For each of 14 crystals of space group P4/mmm, the table gives Debye temperature, mean nearest-neighbour distance, shear modulus and bulk modulus. The values come from calculations with MACE-MPA-0, carried out in MACE.

```
crystal     elastic Debye temperature (K)  mean nearest-neighbour distance (Å)  shear modulus (GPa)  bulk modulus (GPa)
TaNbV2C4                           703.03                               2.1655               182.87               317.0
HfCrC2                             588.85                               2.1974               153.77               215.6
La2AlGaO6                          586.65                               2.0705               108.49               196.2
ZnFe2Co4Si                         489.48                               2.4395                87.60               214.9
ZrNiSi2                            435.90                               2.6899                60.02               162.4
Sc2AlCo                            432.56                               2.7704                48.20                89.3
SrMgS2                             392.22                               2.8622                36.07                56.3
Al4CuIr                            391.79                               2.5378                54.62               118.4
NaInO                              352.57                               2.2617                37.91                61.4
LaGa5Co                            338.61                               2.6759                51.45                73.8
AlInIr6                            326.16                               2.7237               103.86               265.4
InCuPt2                            264.85                               2.7895                59.01               162.0
BaSr2PbO                           231.26                               2.8631                28.17                41.2
K2BrCl                             181.68                               3.3860                 7.70                16.1
```

The table shows a tendency for the bulk modulus to be higher in crystals whose shear modulus is higher. Against the trend, HfCrC2, although its shear modulus (153.77 GPa) is higher than that of AlInIr6 (103.86 GPa), has a bulk modulus of 215.6 GPa, which is lower than the 265.4 GPa of AlInIr6. Whether each of these crystals can be synthesized is not established by these calculations, and some are known only as hypothetical structures.